For 8 crystals of space group P3m1, we calculated the c-axis Drude plasma energy and volume per atom. The calculations used PBE and were carried out in VASP.

| crystal | c-axis Drude plasma energy (eV) | volume per atom (Å³) |
|---|---|---|
| NbAlC2 | 2.085 | 12.559 |
| AlNi | 4.117 | 12.883 |
| CoPd | 4.704 | 13.336 |
| V2AlCu | 3.544 | 13.677 |
| NiPdGe | 4.563 | 14.224 |
| NiPtGe | 4.500 | 14.655 |
| AlPtIr | 3.027 | 14.711 |
| ZrNbSi | 3.301 | 19.531 |

The c-axis Drude plasma energy is highest for CoPd (4.704 eV) and lowest for NbAlC2 (2.085 eV). In this table, the volume per atom and the c-axis Drude plasma energy show no clear relation.